## Crystals with the spinel structure: lattice parameter a, band gap and density

The table lists the lattice parameter a, band gap and density of 17 crystals with the spinel structure, calculated with LDA in CP2K. The mean atomic mass is not a result of the calculations. It follows directly from the formula.

| crystal | mean atomic mass (u) | a (Å) | band gap (eV) | density (g/cm³) |
|---|---|---|---|---|
| Co2NiTe4 | 98 | 10.43 | 0.0 | 8.0 |
| FeNi2Se4 | 70 | 9.71 | 0.0 | 7.1 |
| In2CdO4 | 58 | 9.15 | 0.9 | 7.0 |
| ZnIn2O4 | 51 | 8.87 | 1.3 | 6.8 |
| Ga2CdO4 | 45 | 8.58 | 1.7 | 6.6 |
| ZnGa2O4 | 38 | 8.29 | 2.6 | 6.3 |
| ZnNi2O4 | 35 | 8.07 | 0.0 | 6.2 |
| Ge2SiN4 | 33 | 8.00 | 1.8 | 6.0 |
| CaIn2O4 | 48 | 9.23 | 2.0 | 5.6 |
| ZnAl2Se4 | 62 | 10.48 | 1.5 | 5.0 |
| Mg2SnO4 | 33 | 8.50 | 2.4 | 5.0 |
| ZnAl2O4 | 26 | 8.01 | 4.2 | 4.7 |
| Al2CoO4 | 25 | 8.00 | 0.4 | 4.6 |
| MgIn2S4 | 55 | 10.71 | 1.7 | 4.1 |
| Al2CdS4 | 42 | 10.19 | 2.5 | 3.7 |
| MgSc2O4 | 25 | 8.66 | 3.9 | 3.6 |
| Mg2SiO4 | 20 | 8.03 | 5.2 | 3.6 |

A higher mean atomic mass mostly goes with a larger lattice parameter a in this table. The tendency does not hold for ZnNi2O4 and MgSc2O4: ZnNi2O4 has the higher mean atomic mass, 35 u against 25 u, but a smaller lattice parameter a, 8.07 Å against 8.66 Å.

Compare FeNi2Se4 and MgIn2S4 as well. The mean atomic mass of FeNi2Se4 (70 u) is higher than that of MgIn2S4 (55 u), while the lattice parameter a of FeNi2Se4 is smaller, with 9.71 Å against 10.71 Å. For ZnAl2O4 8.01 Å, ZnGa2O4 8.29 Å, ZnIn2O4 8.87 Å, where a single element moves down its group, the lattice parameter a rises every time. Grouping the crystals helps here: the 11 that contain oxygen have a mean lattice parameter a of 8.49 Å, the rest a mean of 9.92 Å.